We calculated the lattice parameter a, density and band gap of 6 crystals of space group P-4m2. The method was rMS-RPBEl, and the program was VASP 6.6.1. The results are in the table. We did not calculate the mean atomic mass. We read it off the chemical formula.

```
crystal      a (Å)  density (g/cm³)  mean atomic mass (u)  band gap (eV)
Ga2AsP       3.956              4.6                    61           1.21
Al3AgAs2Se2  4.027              4.2                    62           1.44
Ga2BiAs      4.266              6.3                   106           0.00
In3AgAs2Se2  4.320              5.4                    95           0.00
Sc3AgAs2Se2  4.370              4.0                    69           1.25
RhIrMo6      4.952             11.9                   109           0.00
```

We saw a tendency in the table. Where the lattice parameter a was larger, the mean atomic mass was mostly higher too. Compare Sc3AgAs2Se2 with Ga2BiAs. The lattice parameter a of Sc3AgAs2Se2 was 4.370 Å, that of Ga2BiAs was 4.266 Å. The mean atomic mass came to 69 u and 106 u. So the mean atomic mass of Sc3AgAs2Se2 was lower, against the tendency. The largest lattice parameter a belonged to RhIrMo6. It came to 4.952 Å. The smallest belonged to Ga2AsP, at 3.956 Å.